### Net spin moments per atom of crystals of space group C2/m that contain oxygen

Calculated values only: net spin moments per atom of 9 crystals of space group C2/m that contain oxygen, obtained with SIESTA 5.4.2 at the LDA level. All calculations start from structures relaxed with PBE. Unlike the other columns, the mean atomic mass needs no calculation, only the formula.

```
crystal        net moment per atom (μB)  mean atomic mass (u)
Cr2PbAs2H2O10                     0.353                 36.65
Cu2SeO5                           0.002                 35.76
CrPdO2                            0.000                 47.60
Ru2PbAs2H2O10                     0.106                 42.42
VO2                               0.333                 27.65
Na2IrO3                           0.012                 47.70
Sr2HfRuO6                         0.196                 55.08
Sr2RuSnO6                         0.200                 49.10
Ni2PbAs2H2O10                     0.115                 37.44
```

Of all entries, Cr2PbAs2H2O10 has the largest net spin moment per atom (0.353 μB) and CrPdO2 the smallest (0.000 μB). Here the mean atomic mass gives no useful hint about the net spin moment per atom. Whether each crystal can actually be made is not settled by these calculations. Some are only on paper.